### Minimum direct gap and effective electron mass for a set of crystals that contain gallium

The table lists the minimum direct gap and effective electron mass of 12 crystals that contain gallium, calculated with PBEsol in Quantum ESPRESSO 7.5.

\begin{tabular}{lrr}
\hline
crystal & minimum direct gap (eV) & electron mass (mₑ) \\
\hline
AlGa2In3N6 (Cm) & 0.662 & 0.097 \\
Al6GaSb7 (I-4m2) & 0.914 & 0.132 \\
Ga2CdO4 (Cc) & 1.021 & 0.202 \\
Al2GaP2N (Imm2) & 0.766 & 0.210 \\
MgGaInO4 (Imma) & 2.215 & 0.263 \\
Ga2BP3 (Imm2) & 1.027 & 0.333 \\
GaB3P2N2 (P3m1) & 0.551 & 0.341 \\
Li3GaN2 (I4\_1/amd) & 1.678 & 0.359 \\
Al6GaN7 (R3m) & 3.212 & 0.381 \\
LiGaO2 (P4\_12\_12) & 3.303 & 0.405 \\
AlGaO3 (P2\_1) & 3.326 & 0.409 \\
ScAl6GaN8 (C2/m) & 2.856 & 0.643 \\
\hline
\end{tabular}

As a rule, where the minimum direct gap is larger, the effective electron mass is larger too. Compare Ga2CdO4 with GaB3P2N2: minimum direct gap 1.021 eV against 0.551 eV, effective electron mass 0.202 mₑ against 0.341 mₑ. The minimum direct gap of Ga2CdO4 is larger, and still its effective electron mass is smaller.